Ionisation energy, band gap and electron affinity for a set of films that contain fluorine

We report the ionisation energy, band gap and electron affinity of 13 films that contain fluorine. The values were obtained from PBE calculations in VASP 6.6.1. Structural relaxation was carried out earlier with a separate method, PBEsol.

| crystal | crystal structure | film | ionisation energy (eV) | band gap (eV) | electron affinity (eV) |
|---|---|---|---|---|---|
| LiAlF4(110) | – | 9 Å, F at the surface | 9.640 | 6.69 | 2.95 |
| Si2Ge2F(010) | – | 13 Å, H-capped, F at the surface | 6.731 | 0.34 | 6.39 |
| Li3Al3Br2F10(110) | – | 9 Å, Br at the surface | 7.343 | 4.63 | 2.71 |
| FeF2(001) | rutile | 5.6 Å | 4.536 | 0.17 | 4.37 |
| CaHF(110) | half-Heusler | 5.7 Å | 4.616 | 3.68 | 0.93 |
| TiInF4(110) | P-43m | 7.2 Å | 3.104 | 0.17 | 2.93 |
| CaF2(010) | Pnma | 7.1 Å | 7.861 | 6.59 | 1.27 |
| LaOF(11-20) | R-3m | 4.0 Å | 4.960 | 3.66 | 1.30 |
| AgHF2(11-20) | R-3m | 3.7 Å | 6.416 | 2.53 | 3.89 |
| ZnF2(110) | rutile | 13.3 Å | 8.152 | 3.06 | 5.10 |
| SrPbF4(110) | – | 8 Å, Pb at the surface | 6.120 | 4.41 | 1.71 |
| SrZnNF(100) | P4/nmm | 3.7 Å | 2.992 | 0.88 | 2.11 |
| SrF2(111) | fluorite | 10.0 Å | 7.691 | 6.43 | 1.26 |

FeF2(001) and CaHF(110) have nearly the same ionisation energy, 4.536 eV and 4.616 eV, but their band gap differs clearly, 0.17 eV against 3.68 eV. A higher ionisation energy generally goes with a larger band gap, although not in every case. Si2Ge2F(010) and CaHF(110) run against this tendency. Si2Ge2F(010) has the higher ionisation energy of the two (6.731 eV against 4.616 eV), yet its band gap is smaller (0.34 eV against 3.68 eV).